# Band gaps of crystals that contain oxygen

For this table I ran Quantum ESPRESSO 7.5 with PBEsol on 16 crystals that contain oxygen and took their band gaps from the output. I should mention that the geometries were relaxed beforehand with r2SCAN. The mean atomic mass I list is simply worked out from the formula of each crystal. Keep in mind that PBEsol usually gives band gaps smaller than the measured values. Whether all these crystals can be made is not something these calculations reveal, and some of them exist only on paper.

| crystal | structure | mean atomic mass (u) | band gap (eV) |
|---|---|---|---|
| Mg5ZnO6 | P4/mmm | 24 | 2.82 |
| CaV2O6 | Fm-3m | 26 | 0.00 |
| Al3InO6 | Pm | 29 | 1.73 |
| Zr2SiGeO8 | I-4 | 34 | 4.05 |
| GeO2 | C222_1 | 35 | 3.52 |
| HfTi3O8 | C2/m | 38 | 1.93 |
| In2SiGeO7 | C2/m | 40 | 2.41 |
| CrW2MoO12 | I4/mmm | 44 | 0.00 |
| HfSiO4 | Cmmm | 45 | 1.88 |
| LaYO3 | Cm | 55 | 3.39 |
| CdSnO3 | C2/m | 56 | 0.75 |
| BaSn2PbO6 | P4/mmm | 68 | 1.02 |
| Ba2SnPbO6 | Fm-3m | 70 | 0.00 |
| ZrSnPb2O6 | Fm-3m | 72 | 2.48 |
| Nb2Pb4O9 | P-3m1 | 77 | 2.30 |
| HfPbO3 | I4/m | 87 | 2.29 |

I looked for a trend between band gap and mean atomic mass, but the values look scattered. Split by whether they contain germanium, the crystals give mean band gaps of 3.33 eV (those 3) and 1.58 eV (the rest).